The table below lists the volume per atom and Debye temperature of 10 crystals of space group Pmm2, all calculated with EAM in LAMMPS 22 Jul 2025.

| crystal | volume per atom (Å³) | elastic Debye temperature (K) |
|---|---|---|
| CoNiPd2 | 13.15 | 312 |
| FeNiPdPt | 12.96 | 290 |
| NiCu5AgPt | 12.58 | 263 |
| Co3NiPdPt | 12.32 | 317 |
| Fe3CoNi5Pd3 | 12.25 | 340 |
| Fe2CoPt | 11.88 | 267 |
| FeCo2Ni4Au | 11.77 | 337 |
| Fe3Co4Ni4Pt | 11.34 | 353 |
| Fe3Co5 | 11.27 | 412 |
| Fe3Co2Ni7 | 11.13 | 411 |

Of the crystals in the table, CoNiPd2 has the largest volume per atom, at 13.15 Å³, and Fe3Co2Ni7 the smallest, at 11.13 Å³. The volume per atom and the Debye temperature broadly run against each other: where the volume per atom is larger, the Debye temperature is usually lower.

One exception is CoNiPd2: its volume per atom of 13.15 Å³ is larger than that of NiCu5AgPt (12.58 Å³), but its Debye temperature, 312 K, is higher than the 263 K of NiCu5AgPt. For Co3NiPdPt and Fe2CoPt, the volume per atom values are 12.32 Å³ and 11.88 Å³, respectively, so Co3NiPdPt has the larger volume per atom. Its Debye temperature of 317 K is nevertheless higher than the 267 K of Fe2CoPt, which again goes against the tendency. The 4 crystals that contain palladium have a mean volume per atom of 12.67 Å³, the others one of 11.66 Å³.